All values of longitudinal speed of sound and transverse speed of sound in the table refer to 8 crystals of space group C2/m that contain oxygen and were computed with LAMMPS 22 Jul 2025 at the rigid-ion Morse level.

| crystal | longitudinal speed of sound (km/s) | transverse speed of sound (km/s) |
|---|---|---|
| ScAlO3 | 9.1 | 4.83 |
| Mg4NiO5 | 8.7 | 5.00 |
| Al4SnO8 | 8.3 | 4.41 |
| Mg4ZrTiO8 | 7.8 | 4.11 |
| BaZr2O5 | 6.3 | 3.51 |
| GeO2 | 8.0 | 4.37 |
| Al4SiO8 | 9.6 | 5.24 |
| Al4GeO8 | 9.0 | 4.87 |

A higher transverse speed of sound is mostly found in crystals whose longitudinal speed of sound is also higher. This trend does not hold for every pair, however. Of ScAlO3 and Mg4NiO5, ScAlO3 has the higher longitudinal speed of sound (9.1 km/s against 8.7 km/s), yet its transverse speed of sound (4.83 km/s) is lower than that of Mg4NiO5 (5.00 km/s). The series Al4SiO8 9.6 km/s, Al4GeO8 9.0 km/s, Al4SnO8 8.3 km/s shows a longitudinal speed of sound that decreases with every step down the group of the changing element. Of all entries, Al4SiO8 shows the highest longitudinal speed of sound, 9.6 km/s, and BaZr2O5 the lowest, 6.3 km/s.